# Table of band gap, effective hole mass and effective electron mass for crystals of space group Cm

Calculations with LAK in VASP 6.6.1 yield the band gap, effective hole mass and effective electron mass of 8 crystals of space group Cm, which the table collects. All structures used here had first been relaxed with r2SCAN. Mean atomic masses are given by the formula of each crystal and are not calculated results.

```
crystal       mean atomic mass (u)  band gap (eV)  hole mass (mₑ)  electron mass (mₑ)
GaAlN2                        31.2           3.91           0.691                0.27
Zn2Cd3HgS6                    71.7           1.69           0.475                0.18
GaIn2AsP2                     72.7           1.34           0.200                0.10
Zn2Cd3HgSe6                   95.2           1.12           0.299                0.11
Zn2Cd3HgTe6                  119.5           0.95           0.226                0.09
BiSbTe2S                     123.6           0.86           0.489                0.16
Bi2Sb2Te4SeS                 128.3           0.76           0.427                0.15
Ga5InSb5As                    95.6           0.40           0.071                0.03
```

The largest effective electron mass in the table belongs to GaAlN2, the smallest effective electron mass to Ga5InSb5As. A larger effective hole mass is, for the most part, accompanied by a larger effective electron mass.

Zn2Cd3HgTe6 and GaIn2AsP2 depart from this pattern. The effective hole mass is larger for Zn2Cd3HgTe6 (0.226 mₑ) than for GaIn2AsP2 (0.200 mₑ), yet the effective electron mass of Zn2Cd3HgTe6, at 0.09 mₑ, is smaller than the 0.10 mₑ found for GaIn2AsP2. One element changing down its group gives the series Zn2Cd3HgS6 0.18 mₑ, Zn2Cd3HgSe6 0.11 mₑ, Zn2Cd3HgTe6 0.09 mₑ, and in it the effective electron mass falls without interruption.